The table lists the maximum shift of a host atom, outward shift of the neighbours and defect formation energy of 12 germanium vacancies in crystals that contain germanium, as calculated with PET-OMat-S in UPET.

| crystal | crystal structure | defect | max. shift of a host atom (Å) | mean outward shift of neighbours (Å) | defect formation energy (eV) |
|---|---|---|---|---|---|
| ZnGeN2 | R3m | Ge vacancy, cell of 27 atoms | 0.460 | 0.32 | 4.58 |
| SiGeSnN4 | Pm | Ge vacancy (site 1 of 2), cell of 27 atoms | 0.364 | 0.16 | 8.45 |
| Si2Ge3SnN8 | Imm2 | Ge vacancy (6-fold site), cell of 27 atoms | 0.195 | 0.15 | 7.01 |
| Si2GeN4 | P2_1/m | Ge vacancy, cell of 27 atoms | 0.177 | 0.08 | 8.77 |
| Zr2V2SiGe | P4mm | Ge vacancy, cell of 23 atoms | 0.050 | -0.03 | 3.90 |
| Zr2SiGeS2 | P-4m2 | Ge vacancy, cell of 23 atoms | 0.098 | -0.04 | 1.90 |
| SiGe11 | P3m1 | Ge vacancy (site 5 of 11), cell of 47 atoms | 0.258 | -0.15 | 2.44 |
| Si5Ge3 | Pm | Ge vacancy (site 1 of 3), cell of 31 atoms | 0.511 | -0.32 | 3.21 |
| SiGe | Pmm2 | Ge vacancy (next to 1 Ge and 3 Si), cell of 31 atoms | 0.430 | -0.33 | 3.27 |
| Ge | P6_3/mmc | Ge vacancy, cell of 47 atoms | 0.365 | -0.34 | 2.43 |
| Ge7C | P-43m | Ge vacancy (next to 4 Ge), cell of 31 atoms | 0.464 | -0.41 | 1.45 |
| Si6Ge7Sn | R3m | Ge vacancy (site 7 of 7), cell of 41 atoms | 2.069 | -0.63 | 2.78 |

The highest defect formation energy in the table is found for the Ge vacancy in Si2GeN4 (8.77 eV), the lowest for the Ge vacancy in Ge7C (1.45 eV). Crystals with a higher defect formation energy tend to have a larger outward shift of the neighbours as well. Against this trend, the outward shift of the neighbours of the Ge vacancy in Si2GeN4 (0.08 Å) is smaller than that of the Ge vacancy in ZnGeN2 (0.32 Å), even though the defect formation energy of the Ge vacancy in Si2GeN4 (8.77 eV) is higher than that of the Ge vacancy in ZnGeN2 (4.58 eV). For the 4 crystals that contain nitrogen, the defect formation energy averages 7.20 eV, whereas the remaining crystals average 2.67 eV.